**Crystals that contain oxygen, calculated minimum optical phonon frequency, density, transverse speed of sound and longitudinal speed of sound**

The table below lists the minimum optical phonon frequency, density, transverse speed of sound and longitudinal speed of sound of 14 crystals that contain oxygen, calculated with PET-OMat-S in UPET.

```
crystal,structure,min. optical phonon at Γ (cm⁻¹),density (g/cm³),transverse speed of sound (km/s),longitudinal speed of sound (km/s)
Li2IrO3,C2/m,-151,5.316,1.934,3.67
ZrWO5,Pm,41,5.854,3.121,5.51
ZrHf2MoO8,Pmm2,54,8.422,3.245,5.90
WP2O8,Pnnm,62,4.000,3.245,6.27
MnIn2FeO6,P-6m2,80,5.923,3.225,6.40
MnFeAgO4,Imma,85,5.595,2.633,5.75
CaCdO2,P-3m1,85,4.675,2.504,5.29
HfNbO4,P2_12_12,97,7.486,2.985,6.22
HfNbO4,P-4m2,108,8.345,2.890,5.50
BiVO4,P-4m2,114,7.896,3.210,6.23
Na2CoPbO4,C2/m,124,6.234,2.867,5.00
TaVO4,P-42_1m,124,7.106,3.498,6.76
LaAlO3,cubic perovskite,135,6.421,4.434,7.50
CaCr4CoO8,F-43m,181,4.444,3.516,7.18
```

The transverse speed of sound and the longitudinal speed of sound broadly follow each other in this table: where one is higher, the other is mostly higher. An example that does not fit is ZrHf2MoO8, whose transverse speed of sound (3.245 km/s) is higher than that of BiVO4 (3.210 km/s), although its longitudinal speed of sound (5.90 km/s) is lower than that of BiVO4 (6.23 km/s). HfNbO4 (P-4m2) and MnFeAgO4 are another exception. HfNbO4 (P-4m2) has the higher transverse speed of sound (2.890 km/s against 2.633 km/s), yet its longitudinal speed of sound is lower than that of MnFeAgO4 (5.50 km/s against 5.75 km/s). At the top of the range in transverse speed of sound sits LaAlO3 with 4.434 km/s, and at the bottom Li2IrO3 with 1.934 km/s.

In the phonon table, negative frequencies are how the code reports imaginary frequencies. An imaginary frequency means the structure is not stable in this form.